Mean nearest-neighbour distance, maximum atomic spin moment and work function of films that contain oxygen

Table 1 lists the mean nearest-neighbour distance, maximum atomic spin moment and work function of 11 films that contain oxygen. I calculated all values with PBEsol in the unnamed plane-wave code.

<table>
<tr><th>crystal</th><th>crystal structure</th><th>film</th><th>mean nearest-neighbour distance (Å)</th><th>max. spin moment of an atom (μB)</th><th>work function (eV)</th></tr>
<tr><td>Mg3CuO4(110)</td><td>–</td><td>12 Å, Cu at the surface</td><td>2.051</td><td>0.35</td><td>5.987</td></tr>
<tr><td>TiCrO4(100)</td><td>Pmn2_1</td><td>7.3 Å</td><td>1.779</td><td>2.04</td><td>5.414</td></tr>
<tr><td>Ti2Ru2SeO7(010)</td><td>–</td><td>13 Å, Se at the surface</td><td>1.940</td><td>0.38</td><td>5.021</td></tr>
<tr><td>VO2(101)</td><td>P4_2/mnm</td><td>11.9 Å</td><td>1.802</td><td>1.10</td><td>4.905</td></tr>
<tr><td>Mg3CoO4(110)</td><td>–</td><td>12 Å, Co at the surface</td><td>2.056</td><td>2.32</td><td>4.811</td></tr>
<tr><td>Ti9Se4O14(110)</td><td>–</td><td>12 Å, Se at the surface</td><td>1.957</td><td>0.13</td><td>4.389</td></tr>
<tr><td>Sr2NbRuO6(100)</td><td>I4/m</td><td>11.1 Å</td><td>2.049</td><td>0.60</td><td>4.024</td></tr>
<tr><td>Ti8Mn4C3O3(110)</td><td>–</td><td>7 Å, Mn at the surface</td><td>2.016</td><td>2.77</td><td>3.597</td></tr>
<tr><td>Li10V3Cr2Al5O20(100)</td><td>–</td><td>10 Å, Cr at the surface</td><td>1.853</td><td>2.55</td><td>3.245</td></tr>
<tr><td>EuO(110)</td><td>rock salt</td><td>8.8 Å</td><td>2.379</td><td>6.59</td><td>2.371</td></tr>
<tr><td>Sr2FeO3(010)</td><td>Immm</td><td>7.6 Å</td><td>2.070</td><td>2.93</td><td>2.110</td></tr>
</table>

The maximum atomic spin moment ranges from 0.13 μB for Ti9Se4O14(110) to 6.59 μB for EuO(110). Crystals with a larger work function tend to have a smaller maximum atomic spin moment, although the trend is not strict. This does not hold for TiCrO4(100) and Ti9Se4O14(110). Although TiCrO4(100) has the larger work function (5.414 eV against 4.389 eV), its maximum atomic spin moment (2.04 μB) is larger than that of Ti9Se4O14(110) (0.13 μB). I also find the opposite behaviour for Mg3CoO4(110) and Sr2NbRuO6(100), where the larger work function belongs to Mg3CoO4(110) (4.811 eV, compared with 4.024 eV for Sr2NbRuO6(100)) but the maximum atomic spin moment of Mg3CoO4(110), 2.32 μB, is larger than the 0.60 μB obtained for Sr2NbRuO6(100).